Calculated density of states near the Fermi level, formation energy and volume per atom for crystals of space group I-4m2 that contain carbon

Listed below are the density of states near the Fermi level, formation energy and volume per atom of 7 crystals of space group I-4m2 that contain carbon, as calculated with PBEsol in VASP 6.6.1. Unlike the other columns, the mean atomic mass is simply worked out from the formula.

| crystal | DOS within 0.2 eV of the Fermi level (states/eV per atom) | formation energy (eV/atom) | volume per atom (Å³) | mean atomic mass (u) |
|---|---|---|---|---|
| Ti4PC | 0.800 | -0.536 | 15.27 | 39.08 |
| Si3Ge2C | 0.084 | 0.272 | 16.96 | 40.25 |
| HfSi4Ge2C3 | 0.281 | 0.173 | 14.91 | 47.21 |
| ZrMnC | 0.822 | -0.098 | 13.25 | 52.72 |
| Nb4CN2 | 0.466 | -1.004 | 11.89 | 58.81 |
| WMoC | 0.411 | -0.093 | 12.15 | 97.27 |
| W4CS | 0.593 | 0.438 | 13.75 | 129.91 |

- Of all crystals here, Nb4CN2 comes out with the smallest volume per atom, 11.89 Å³. At the other end is Si3Ge2C, with 16.96 Å³.
- The volume per atom and the mean atomic mass tend to move in opposite directions: where the volume per atom is larger, the mean atomic mass is usually lower.
- This does not hold for W4CS and Nb4CN2. The volume per atom of W4CS is larger (13.75 Å³ against 11.89 Å³), but its mean atomic mass of 129.91 u is higher than the 58.81 u of Nb4CN2.